### Mean nearest-neighbour distances calculated for crystals of three elements

For this part of the report, 12 crystals of three elements were calculated with LDA in VASP, and their mean nearest-neighbour distances are given in the table. No calculation was needed for the mean atomic mass, as it was obtained from the formula of each crystal.

| crystal | structure | mean nearest-neighbour distance (Å) | mean atomic mass (u) |
|---|---|---|---|
| WMo3N4 | Imm2 | 2.15 | 65.96 |
| Sc3InN4 | Pmmm | 2.22 | 38.21 |
| SiPbAs2 | P3m1 | 2.51 | 96.28 |
| TiVRu2 | Heusler | 2.59 | 75.24 |
| Cd5Hg3Te8 | Pm | 2.78 | 136.54 |
| CsPb2Cl5 | I4/mcm | 2.88 | 90.57 |
| Ce2SnS5 | Pbam | 2.64 | 69.91 |
| NbRuMo2 | F-43m | 2.70 | 96.47 |
| CrWO6 | P6/mmm | 1.82 | 41.48 |
| CuAu5Sn6 | P-3m1 | 2.73 | 146.72 |
| Pd2GeSn | Pmn2_1 | 2.55 | 101.05 |
| TiSeS | P-6m2 | 2.47 | 52.97 |

- CsPb2Cl5 came out with the largest mean nearest-neighbour distance, 2.88 Å, and CrWO6 with the smallest mean nearest-neighbour distance, 1.82 Å.
- I found that a higher mean atomic mass usually went together with a larger mean nearest-neighbour distance.
- This did not hold for SiPbAs2 and Ce2SnS5. The mean atomic mass of SiPbAs2 was higher, 96.28 u against 69.91 u, yet its mean nearest-neighbour distance was smaller, 2.51 Å against 2.64 Å.